## Comparing crystals that contain gallium by volume per atom, elastic constant C11 and density

Below you will find 15 crystals that contain gallium. Their volume per atom, elastic constant C11 and density were calculated with PBEsol, and Quantum ESPRESSO was the program used.

| crystal | volume per atom (Å³) | C11 (GPa) | density (g/cm³) |
|---|---|---|---|
| Ga2InSb2P (I-4m2) | 27.28 | 95.28 | 5.365 |
| Sc3GaPb (Pm-3m) | 24.94 | 161.76 | 5.484 |
| Mg3GaP (Pm-3m) | 22.68 | 93.22 | 2.542 |
| GaAlP2 (R3m) | 20.29 | 160.29 | 3.246 |
| YGa2 (P6/mmm) | 20.23 | 192.19 | 6.247 |
| GaBAs2 (R3m) | 17.99 | 175.32 | 5.316 |
| NbGaPt (half-Heusler) | 17.93 | 250.91 | 11.044 |
| Sc3Al3Ga2Ni (P-62m) | 16.69 | 196.49 | 4.577 |
| GaRh (P2_13) | 13.84 | 296.90 | 10.353 |
| Ga2CoRu (Heusler) | 12.45 | 329.95 | 9.984 |
| Ga3InN4 (P-43m) | 12.30 | 241.63 | 6.411 |
| Na2GaH4ClO4 (P4/nmm) | 12.10 | 50.43 | 2.506 |
| ScGaCu2O4 (R-3m) | 11.72 | 219.71 | 5.413 |
| GaB2PN2 (P3m1) | 9.68 | 348.44 | 4.297 |
| GaN (rock salt) | 9.40 | 361.10 | 7.397 |

One trend stands out: when the density is higher, the elastic constant C11 is in most cases higher too. Not every pair follows it. Compare YGa2 and GaB2PN2: the density of YGa2 is 6.247 g/cm³, that of GaB2PN2 is 4.297 g/cm³, but for the elastic constant C11 we find 192.19 GPa for YGa2 and 348.44 GPa for GaB2PN2, so the elastic constant C11 of YGa2 is lower.